### Work function and density of states near the Fermi level of films that contain germanium

Listed below are the work function and density of states near the Fermi level of 11 films that contain germanium. All values were calculated with r2SCAN+SOC using the unnamed code. Prior to these calculations, the structures had been relaxed with r2SCAN.

| crystal | crystal structure | film | work function (eV) | DOS within 0.2 eV of the Fermi level (states/eV per atom) |
|---|---|---|---|---|
| BaIrGe(100) | P4/nmm | 6.3 Å | 2.4 | 0.465 |
| Sc5GeTe4(110) | I4/m | 12.9 Å | 3.3 | 0.638 |
| Zr3Ti3SiGe2(10-10) | P-62m | 18.2 Å | 3.5 | 0.729 |
| BaPdSiGe2(100) | I4mm | 4.5 Å | 3.5 | 0.571 |
| BaMg2Ge2(100) | I4/mmm | 6.9 Å | 3.5 | 0.489 |
| NbGe2(11-20) | P6_222 | 10.7 Å | 4.2 | 0.477 |
| PdPtSiGe(010) | Pmc2_1 | 18.3 Å | 4.2 | 0.331 |
| W2MoSi5Ge(010) | Cm | 9.1 Å | 4.3 | 0.459 |
| Ti2MoGe2(100) | P4/mbm | 13.2 Å | 4.3 | 0.677 |
| V2Ru3Ge2(11-20) | R3m | 6.2 Å | 4.6 | 0.686 |
| WSiGe(100) | I4mm | 6.5 Å | 4.9 | 0.668 |

The highest density of states near the Fermi level in the table is found for Zr3Ti3SiGe2(10-10) (0.729 states/eV per atom), the lowest for PdPtSiGe(010) (0.331 states/eV per atom). Sorting by the work function does not bring the density of states near the Fermi level into any recognisable order.